### A comparison of density, Poisson's ratio and transverse speed of sound across crystals of space group Pmm2 that contain germanium

The table below lists the density, Poisson's ratio and transverse speed of sound of 9 crystals of space group Pmm2 that contain germanium, all calculated with PET-OMat-S in UPET.

| crystal | density (g/cm³) | Poisson's ratio | transverse speed of sound (km/s) |
|---|---|---|---|
| Zn3Ag3Ge2 | 8.027 | 0.426 | 1.203 |
| La2Pt2SiGe | 9.291 | 0.394 | 1.559 |
| CoMoSiGe | 7.969 | 0.378 | 2.438 |
| ZrTaSiGe | 8.796 | 0.364 | 2.152 |
| Ge5Pb3 | 6.645 | 0.364 | 1.316 |
| ZrNbSiGe | 6.668 | 0.361 | 2.448 |
| NiMoSiGe | 7.829 | 0.360 | 2.564 |
| ZrVSiGe | 6.117 | 0.319 | 2.836 |
| Ge2SnAs | 6.378 | 0.312 | 2.042 |

On the whole, the density is higher where the Poisson's ratio is higher, although the trend is not strict. Among the departures from this tendency is Ge5Pb3. Its Poisson's ratio of 0.364 exceeds the 0.360 of NiMoSiGe, whereas its density (6.645 g/cm³) is lower than the 7.829 g/cm³ found for NiMoSiGe.